The minimum direct gaps given here for 8 crystals that contain gallium come from PBE calculations in GPAW 26.7.0. Before these calculations, each structure was relaxed with PBEsol. Unlike the other columns, the mean atomic mass comes from the formula alone.

| crystal | minimum direct gap (eV) | mean atomic mass (u) |
|---|---|---|
| Ga5SbP4 (I-4) | 1.5 | 59 |
| AlGaIn2S6 (Cm) | 1.7 | 52 |
| Y2ScGaN4 (P2/m) | 0.5 | 44 |
| AlGaInN3 (P2_1) | 1.8 | 42 |
| GaAlP2 (Cm) | 2.0 | 40 |
| NbGaO4 (Cmmm) | 1.6 | 38 |
| GaAlN2 (Pmn2_1) | 3.0 | 31 |
| Na3GaO3 (C2/m) | 2.7 | 27 |

Where the minimum direct gap is larger, the mean atomic mass is mostly lower. The tendency fails for AlGaInN3 compared with NbGaO4: minimum direct gap 1.8 eV against 1.6 eV, yet mean atomic mass 42 u against 38 u, so its mean atomic mass is higher despite its larger minimum direct gap.

Calculations of this kind do not show whether all of these crystals can be made. Some exist only on paper.